This table covers 7 crystals of space group Pmmn. For each, it gives the longitudinal speed of sound, volume per atom and Young's modulus, calculated with PBEsol in the unnamed plane-wave code.

| crystal | longitudinal speed of sound (km/s) | volume per atom (Å³) | Young's modulus (GPa) |
|---|---|---|---|
| LiAgCl2 | 3.801 | 18.560 | 35 |
| V2O5 | 5.373 | 12.709 | 78 |
| NiPtGe | 4.514 | 13.668 | 146 |
| Nb2O5 | 7.208 | 13.901 | 147 |
| Ta2O5 | 6.219 | 13.781 | 162 |
| VPdPt | 5.349 | 14.016 | 291 |
| ZrNbC2 | 8.588 | 11.803 | 478 |

In most cases, a higher longitudinal speed of sound goes with a higher Young's modulus. Nb2O5 and VPdPt go against this trend. The longitudinal speed of sound of Nb2O5 is higher (7.208 km/s against 5.349 km/s). Yet its Young's modulus is lower: 147 GPa against 291 GPa. Along V2O5 78 GPa, Nb2O5 147 GPa, Ta2O5 162 GPa, the Young's modulus goes up at each step. The series differs in one element, which moves down its group. The Young's modulus is highest for ZrNbC2, at 478 GPa, and lowest for LiAgCl2, at 35 GPa.